**Calculated ionisation energy, minimum direct gap and electron affinity for films that contain silicon**

This table gives computed ionisation energy, minimum direct gap and electron affinity for 14 films that contain silicon. The calculations used LDA as implemented in GPAW. The geometries come from an earlier relaxation with r2SCAN.

```
crystal         crystal structure              film  ionisation energy (eV)  minimum direct gap (eV)  electron affinity (eV)
Si5Sn(010)                   Imm2  17.8 Å, H-capped                     4.4                     0.45                   3.920
CuSiAsS(11-20)                R3m             9.4 Å                     5.3                     0.62                   5.017
Si3Ge4C(11-20)               P3m1             3.7 Å                     5.0                     0.83                   4.260
SiGe5(010)                   Imm2  12.1 Å, H-capped                     4.3                     0.99                   3.586
TiSi3C4(11-20)               P3m1             6.3 Å                     5.1                     1.06                   4.097
Si4GeSn(11-20)               P3m1   8.1 Å, H-capped                     4.8                     1.11                   3.664
Si2Ge(11-20)                 P3m1   7.8 Å, H-capped                     4.6                     1.23                   3.395
Mg2Si(111)           antifluorite            11.0 Å                     3.5                     1.26                   3.035
Si2Sn(100)                  I-4m2   4.1 Å, H-capped                     4.9                     1.28                   3.666
Si3Sn(001)                   Cmcm   6.0 Å, H-capped                     4.9                     1.37                   3.544
Si3N4(0001)                P6_3/m             7.3 Å                     6.0                     1.93                   4.103
SiGeO4(010)                  Cmmm             9.2 Å                     7.7                     1.99                   5.723
SiO2(001)                  rutile             9.4 Å                     7.0                     2.59                   4.392
SiC(10-10)               wurtzite   5.3 Å, H-capped                     5.2                     3.43                   1.903
```

At 7.7 eV, SiGeO4(010) shows the highest ionisation energy of the set. Mg2Si(111) shows the lowest, with 3.5 eV. In most cases, the crystals with a higher ionisation energy also have a larger electron affinity. SiC(10-10) and Si5Sn(010) form an exception. SiC(10-10) leads in ionisation energy, with 5.2 eV against 4.4 eV. Its electron affinity is smaller nonetheless, with 1.903 eV against 3.920 eV. The ionisation energy barely separates TiSi3C4(11-20) (5.1 eV) from SiC(10-10) (5.2 eV). The electron affinity does, with 4.097 eV against 1.903 eV.